## Crystals of space group P-4m2: calculated elastic constant C13, maximum zone-centre phonon frequency without LO shift and effective electron mass

Calculations with SIESTA 5.4.2 at the LDA level supply the elastic constant C13, maximum zone-centre phonon frequency without LO shift and effective electron mass of the 8 crystals of space group P-4m2 assembled in the table.

| crystal | C13 (GPa) | max. phonon at Γ, no LO shift (cm⁻¹) | electron mass (mₑ) |
|---|---|---|---|
| B2PN | 119.84 | 938.26 | 0.3 |
| YGaN2 | 123.48 | 613.80 | 0.2 |
| Al2SbAs | 48.34 | 364.15 | 0.1 |
| GePbC2 | 87.02 | 641.57 | 0.1 |
| LiIn3P2Te2 | 33.64 | 377.98 | 0.1 |
| GaInP2 | 57.77 | 346.72 | 0.1 |
| Na2MgZnAs2 | 22.06 | 322.49 | 0.1 |
| GaInN2 | 133.94 | 622.32 | 0.1 |

In most of these crystals a higher elastic constant C13 is matched by a higher maximum zone-centre phonon frequency without LO shift, although this holds as a tendency rather than a rule. One pair that goes against it is YGaN2 and GePbC2. Although YGaN2 has the higher elastic constant C13, 123.48 GPa compared with 87.02 GPa, its maximum zone-centre phonon frequency without LO shift of 613.80 cm⁻¹ is lower than the 641.57 cm⁻¹ of GePbC2. At one end of the range of elastic constants C13 stands GaInN2 with 133.94 GPa, at the other Na2MgZnAs2 with 22.06 GPa. For the 3 crystals that contain nitrogen, the mean elastic constant C13 comes to 125.75 GPa, and for the remaining crystals to 49.77 GPa.